### Defect formation energy, density of states near the Fermi level, maximum shift of a host atom and outward shift of the neighbours for a set of copper vacancies in crystals that contain copper

So far, 11 copper vacancies in crystals that contain copper have been calculated with r2SCAN in VASP, and their defect formation energy, density of states near the Fermi level, maximum shift of a host atom and outward shift of the neighbours are listed in the table.

\begin{tabular}{lrrrrrr}
\hline
crystal & crystal structure & defect & defect formation energy (eV) & DOS within 0.4 eV of the Fermi level (states/eV per atom) & max. shift of a host atom (Å) & mean outward shift of neighbours (Å) \\
\hline
AlCu & C2/m & Cu vacancy (site 2 of 3), cell of 29 atoms & 0.56 & 0.20 & 0.238 & 0.0 \\
CuAu3 & Cu3Au type & Cu vacancy, cell of 31 atoms & 0.23 & 0.27 & 0.014 & 0.0 \\
Al2Cu & I4/mcm & Cu vacancy, cell of 23 atoms & 0.68 & 0.34 & 0.077 & 0.0 \\
Cu3Pt & Cu3Au type & Cu vacancy, cell of 31 atoms & 1.39 & 0.47 & 0.034 & 0.0 \\
YCu5 & P6/mmm & Cu vacancy (8-fold site), cell of 35 atoms & 1.27 & 0.49 & 0.032 & 0.0 \\
NbAlCuRu & Pmmm & Cu vacancy, cell of 31 atoms & 0.87 & 0.51 & 0.082 & -0.1 \\
Hf2Cu & I4/mmm & Cu vacancy, cell of 26 atoms & 0.88 & 0.55 & 0.110 & 0.0 \\
LaCu5 & P6/mmm & Cu vacancy (6-fold site), cell of 35 atoms & 0.69 & 0.60 & 0.176 & 0.0 \\
TiNbAl5Cu & P4/mmm & Cu vacancy, cell of 31 atoms & 1.16 & 0.63 & 0.060 & 0.0 \\
NiCu2 & Immm & Cu vacancy, cell of 26 atoms & 1.51 & 0.85 & 0.063 & 0.0 \\
Ti2AlCu & Pmmm & Cu vacancy, cell of 31 atoms & 2.01 & 0.87 & 0.170 & 0.0 \\
\hline
\end{tabular}

Crystals with a higher defect formation energy mostly have a higher density of states near the Fermi level as well, though not in every case. Against this trend, the Cu vacancy in Cu3Pt has a higher defect formation energy than the Cu vacancy in LaCu5 (1.39 eV and 0.69 eV), but its density of states near the Fermi level of 0.47 states/eV per atom is lower than the 0.60 states/eV per atom of the Cu vacancy in LaCu5.

The Cu vacancy in YCu5 and the Cu vacancy in Hf2Cu also go against the tendency. Although the defect formation energy of the Cu vacancy in YCu5 is higher (1.27 eV against 0.88 eV), its density of states near the Fermi level of 0.49 states/eV per atom is lower than the 0.55 states/eV per atom found for the Cu vacancy in Hf2Cu. The highest defect formation energy in the table belongs to the Cu vacancy in Ti2AlCu, at 2.01 eV, and the lowest to the Cu vacancy in CuAu3, at 0.23 eV. The defects are neutral, and their energies are for atoms exchanged with the pure elements.